The table lists the mean nearest-neighbour distance, work function and surface energy of 7 films with (010) faces that contain germanium, calculated with LDA in VASP.

| crystal | crystal structure | film | mean nearest-neighbour distance (Å) | work function (eV) | surface energy (J/m²) |
|---|---|---|---|---|---|
| TiGe2(010) | Fddd | 10.7 Å | 2.58 | 4.832 | 1.648 |
| W2MoSi5Ge(010) | Fmm2 | 13.6 Å | 2.53 | 4.593 | 2.669 |
| NiPdSiGe(010) | Pmc2_1 | 17.7 Å | 2.33 | 4.633 | 1.919 |
| Ni2SiGe(010) | Pmc2_1 | 5.6 Å | 2.24 | 4.738 | 2.346 |
| CoNiSiGe(010) | Pmc2_1 | 11.5 Å | 2.24 | 4.666 | 2.548 |
| TiSiGe(010) | C2/c | 8.3 Å | 2.52 | 4.705 | 1.774 |
| NiGe(010) | Pnma | 6.9 Å | 2.30 | 4.899 | 1.856 |

NiGe(010) has the largest work function in the table (4.899 eV). The smallest belongs to W2MoSi5Ge(010) (4.593 eV). In most cases, a crystal with a higher surface energy has a smaller work function. One exception is Ni2SiGe(010). It has a higher surface energy than NiPdSiGe(010), 2.346 J/m² against 1.919 J/m², but a larger work function, 4.738 eV against 4.633 eV.